The table lists the effective electron mass and band gap of 13 crystals of space group R-3 that contain oxygen, calculated with r2SCAN in GPAW 26.7.0.

| crystal | electron mass (mₑ) | band gap (eV) |
|---|---|---|
| SiSn3O8 | 0.214 | 2.063 |
| AlIn3O6 | 0.234 | 2.364 |
| CaSnO3 | 0.385 | 3.774 |
| InTlB2O6 | 0.460 | 2.142 |
| Mg6TeSO12 | 0.475 | 3.768 |
| CaHgC2O6 | 0.884 | 2.652 |
| Ba3WO6 | 0.958 | 3.406 |
| TaSn2BiO6 | 0.984 | 2.209 |
| Sr3WO6 | 1.342 | 3.705 |
| Ca3WO6 | 1.640 | 3.780 |
| CaMgC2O6 | 1.754 | 5.835 |
| LiNbO3 | 2.491 | 4.535 |
| ScAlO3 | 2.631 | 5.004 |

Where the band gap is larger, the effective electron mass is mostly larger too. Compare CaSnO3 with TaSn2BiO6: the band gap is 3.774 eV against 2.209 eV, so larger for CaSnO3, while the effective electron mass of CaSnO3 is smaller, 0.385 mₑ against 0.984 mₑ.